For 7 films that contain oxygen, the minimum direct gap, electron affinity, surface energy and ionisation energy were calculated with HSE06, using the unnamed code. The results are given in the following table.

```
crystal           crystal structure    film  minimum direct gap (eV)  electron affinity (eV)  surface energy (J/m²)  ionisation energy (eV)
Mg2ZnCdO4(11-20)               P3m1   8.3 Å                      2.9                   3.448                    1.0                    6.35
SrSnO3(001)                    Pnma  11.4 Å                      2.9                   4.032                    1.3                    6.97
Li3AlGa2O6(010)                  Cm   9.2 Å                      3.6                   3.464                    0.8                    7.04
ThZrTiO6(010)                    Cm   5.8 Å                      5.1                   1.995                    1.0                    7.04
SnO2(101)                    rutile  10.7 Å                      2.3                   5.978                    1.6                    8.29
RbReO4(001)                  I4_1/a   6.5 Å                      6.1                   2.568                    0.1                    8.62
GaHO2(010)                     Pnma   4.5 Å                      4.8                   4.997                    1.1                    9.64
```

Of all entries, RbReO4(001) has the largest minimum direct gap (6.1 eV) and SnO2(101) the smallest (2.3 eV). The data indicate that a smaller minimum direct gap is usually found alongside a higher surface energy. One departure from this concerns ThZrTiO6(010) and Li3AlGa2O6(010). Although the surface energy of ThZrTiO6(010) is higher, at 1.0 J/m² against 0.8 J/m², its minimum direct gap is larger, at 5.1 eV against 3.6 eV.